Calculations with r2SCAN in GPAW yield the electron affinity and band gap of 12 films with (001) faces, which the table collects. The structures entering these calculations are those obtained earlier by relaxation with PBE.

```
crystal      crystal structure                     film  electron affinity (eV)  band gap (eV)
CdSe2(001)                Pa-3                   13.5 Å                   4.241            1.0
SnSe(001)            rock salt                   12.0 Å                   3.570            0.7
NaBr(001)            rock salt                   12.1 Å                   1.760            5.0
Si(001)                diamond         13.7 Å, H-capped                   3.834            1.2
CaMgS2(001)                  –  10 Å, Ca at the surface                   1.690            3.1
MgS(001)                     –  10 Å, Mg at the surface                   2.267            3.6
AgBr(001)            rock salt                    5.8 Å                   4.199            1.8
KF(001)              rock salt                   13.6 Å                   0.384            6.0
GeSn(001)                 Pmma          6.3 Å, H-capped                   4.291            0.8
Ge(001)                diamond         13.0 Å, H-capped                   3.817            1.0
CsGaS2(001)               C2/c                   16.6 Å                   2.380            3.1
Hg(001)                      –   8 Å, Hg at the surface                   3.947            1.5
```

The band gap and the electron affinity mostly move in opposite directions: crystals with a larger band gap usually show a smaller electron affinity. The tendency does not hold for AgBr(001) and SnSe(001). Although AgBr(001) has a larger band gap (1.8 eV, compared with 0.7 eV), its electron affinity is larger: 4.199 eV against 3.570 eV.

Of the crystals in the table, GeSn(001) has the largest electron affinity, 4.291 eV, and KF(001) the smallest electron affinity, 0.384 eV. A mean electron affinity of 2.112 eV is found for the 3 crystals that contain sulfur, compared with 3.338 eV for the rest.